This table collects the density of states near the Fermi level and Fermi velocity of 20 crystals of two elements. The values come from WC calculations carried out in FLEUR. The structures used here are those obtained by relaxation with PBEsol. Unlike the other columns, the mean atomic mass requires no calculation, only the formula.

```
crystal,mean atomic mass (u),DOS within 0.2 eV of the Fermi level (states/eV per atom),mean Fermi velocity (×10⁵ m/s)
MnFe (CsCl type),55.39,1.126,3.1
MnCo (CsCl type),56.94,0.882,3.3
Co3Cu (P-6m2),60.09,0.982,2.8
LiIn (P4/mmm),60.88,0.290,11.9
CoCu (CsCl type),61.24,0.870,3.3
MnAs (NiAs type),64.93,0.727,3.3
Co2Pd (Immm),74.76,1.101,2.9
YGa2 (P6/mmm),76.12,0.411,6.4
HfSi2 (P6/mmm),78.22,0.539,7.2
NiMo2 (P-3m1),83.53,1.091,3.7
ZrSe (NiAs type),85.10,0.362,3.8
YAg2 (P6/mmm),101.55,0.705,5.0
YIn (CsCl type),101.86,0.495,4.2
RhRu (R-3m),101.99,0.987,6.4
CdAg3 (Cu3Au type),109.00,0.267,12.7
IrSi (CsCl type),110.15,1.131,3.3
CuW (Pmma),123.69,0.606,4.6
ZnRe (CsCl type),125.80,0.802,5.9
PtRh (R-3m),149.00,1.676,4.4
PtSn (CsCl type),156.90,0.520,7.3
```

Of all entries, CdAg3 has the highest Fermi velocity, at 12.7 ×10⁵ m/s. Co3Cu has the lowest, at 2.8 ×10⁵ m/s. Crystals with a higher Fermi velocity tend to have a lower density of states near the Fermi level. The trend does not hold for RhRu against ZrSe. Although RhRu has a higher Fermi velocity, 6.4 ×10⁵ m/s compared with 3.8 ×10⁵ m/s, its density of states near the Fermi level of 0.987 states/eV per atom is higher than the 0.362 states/eV per atom of ZrSe.